**Change in volume per atom and distance to the site's neighbours of point defects in crystals that contain germanium**

Here are 9 point defects in crystals that contain germanium, each with its change in volume per atom and distance to the site's neighbours. The numbers come from calculations with PBE, run in GPAW.

| crystal | crystal structure | defect | change in volume (%) | mean distance to neighbours (Å) |
|---|---|---|---|---|
| GeSn | zinc blende | 25% As | 3.1 | 2.75 |
| HfGe | P-3m1 | 12.5% As | 2.2 | 2.53 |
| Si2GeSn | P3m1 | Bi-doped, cell of 32 atoms | 1.0 | 2.76 |
| Si6GeC5 | P31m | B-doped, cell of 36 atoms | 1.0 | 1.96 |
| Si6Ge5Sn | Cm | As-doped, cell of 24 atoms | 0.6 | 2.53 |
| SiGe2 | C2/m | 12.5% Mn | 0.4 | 2.43 |
| TiSiGe | Imm2 | 11.1% Al | 0.2 | 2.79 |
| Ge5Sn | I-4m2 | In-doped, cell of 30 atoms | -0.1 | 2.62 |
| BaGaGeH | Cm | 16.7% La, +4.5% biaxial strain in the (11-20) plane | -0.9 | 2.41 |

There is no clear link between the change in volume per atom and the distance to the site's neighbours in these crystals. At the top of the change in volume per atom scale sits GeSn with 25% As, with 3.1 %. At the bottom sits BaGaGeH with 16.7% La, with -0.9 %.